Data set of crystals of three elements: maximum zone-centre phonon frequency without LO shift, minimum optical phonon frequency and volume per atom

For 13 crystals of three elements we calculated the maximum zone-centre phonon frequency without LO shift, minimum optical phonon frequency and volume per atom with PBE, using CP2K, and collected the results in the table below.

| crystal | structure | max. phonon at Γ, no LO shift (cm⁻¹) | min. optical phonon at Γ (cm⁻¹) | volume per atom (Å³) |
|---|---|---|---|---|
| GeSnPb4 | P3m1 | 157.9 | 19.4 | 39.5 |
| Pb7Se3S4 | R-3m | 218.0 | 22.7 | 28.3 |
| HfTaSi | Pnma | 392.5 | 89.2 | 17.7 |
| Al2InSb3 | I-4m2 | 317.2 | 45.5 | 32.3 |
| HfNiGe | half-Heusler | 240.2 | 191.0 | 16.8 |
| Si2CO6 | C2 | 1138.2 | 128.0 | 10.6 |
| GeSn2Pb5 | Pmm2 | 172.6 | 12.4 | 38.8 |
| Ta2CS | R-3m | 688.0 | 150.1 | 13.8 |
| Li5BrCl4 | R-3m | 403.6 | 53.9 | 18.0 |
| LiAg2Ge | Heusler | 306.4 | 86.6 | 16.8 |
| TiTaAl2 | P4/mmm | 301.9 | 129.5 | 16.4 |
| NiRuSi | half-Heusler | 283.3 | 213.8 | 14.0 |
| ZnAl4Pd | I422 | 323.1 | 110.2 | 16.3 |

The volume per atom ranges from 10.6 Å³ for Si2CO6 to 39.5 Å³ for GeSnPb4. The volume per atom and the minimum optical phonon frequency mostly move in opposite directions: a larger volume per atom usually comes with a lower minimum optical phonon frequency. HfNiGe and Si2CO6 go against this tendency. HfNiGe has the larger volume per atom of the two (16.8 Å³ against 10.6 Å³), yet its minimum optical phonon frequency (191.0 cm⁻¹) is higher than that of Si2CO6 (128.0 cm⁻¹). The mean volume per atom is 35.5 Å³ among the 3 crystals that contain lead and 17.3 Å³ among the others.